# Table of volume per atom and minimum direct gap, crystals of space group Cmmm

We calculated volume per atom and minimum direct gap for 12 crystals of space group Cmmm. The runs used r2SCAN in VASP. Results are in the table. Whether each of these crystals can actually be made is not shown by these calculations. Some are known only on paper.

```
crystal	volume per atom (Å³)	minimum direct gap (eV)
SnPb7Se4S4	27.6	0.197
Zn2GeO4	10.4	1.837
Hf3SnO8	10.7	2.737
ZrSiGe2O8	9.8	2.820
Zr2HfTiO8	12.1	3.009
ZrHf2GeO8	11.7	3.039
SiGe3O8	8.9	3.106
YTaO4	13.3	3.225
Y3NbO7	13.4	3.250
PbBrCl	36.0	3.259
Sr3HfSn2O9	13.6	3.725
La2LuAl3O9	10.5	4.148
```

The minimum direct gap of La2LuAl3O9 is the largest in the set (4.148 eV). The minimum direct gap of SnPb7Se4S4 is the smallest (0.197 eV). In this table the minimum direct gap and the volume per atom show no clear relation. With 3.250 eV and 3.259 eV, Y3NbO7 and PbBrCl match in minimum direct gap. In volume per atom they differ, at 13.4 Å³ and 36.0 Å³.